Computed bulk modulus and lattice parameter a for a set of crystals of space group Pm-3m

The following table holds results for 20 crystals of space group Pm-3m, namely their bulk modulus and lattice parameter a. These were computed with HSE06 in the unnamed plane-wave code. Unlike the other columns, the mean atomic mass needs no calculation, since it is fixed by the formula alone.

```
crystal	mean atomic mass (u)	bulk modulus (GPa)	a (Å)
Ta3VC4	80.2	346	4.3861
NbV3C4	36.7	335	4.2160
HfNb3CN3	63.9	324	4.4346
HfTi3CN3	47.0	294	4.3245
Ta3NbB4	84.9	265	4.5795
TaNb3B4	62.9	257	4.5845
HfIn3N4	72.4	186	4.6617
Pd3RuSi8	53.8	158	5.6912
Ni3PdSi8	42.3	150	5.4844
Y3AlO	61.9	88	4.7130
Y3ZnN	69.2	86	4.7734
Y3MgO	61.4	73	4.8326
La3GaO	100.5	73	5.0029
Al3InSe4	64.0	63	5.5567
Cd8Cu3Pt	107.1	62	6.3245
Cd3PbSe4	107.5	61	5.8165
CdPb3S4	107.8	59	5.8568
La3ScO	95.5	57	5.1293
La3YO	104.3	53	5.1962
Ba3GaO	99.5	34	5.4398
```

The lattice parameter a mostly runs against the bulk modulus, so that a higher bulk modulus tends to come with a smaller lattice parameter a. One exception is Pd3RuSi8 compared with La3ScO: its bulk modulus is higher, 158 GPa against 57 GPa, but its lattice parameter a of 5.6912 Å is larger than the 5.1293 Å of La3ScO. If only the 3 crystals that contain cadmium are considered, the mean lattice parameter a is 5.9993 Å. The remaining crystals give a mean of 4.8827 Å. The two ends of the lattice parameter a column are Cd8Cu3Pt, whose value of 6.3245 Å is the largest, and NbV3C4, whose value of 4.2160 Å is the smallest.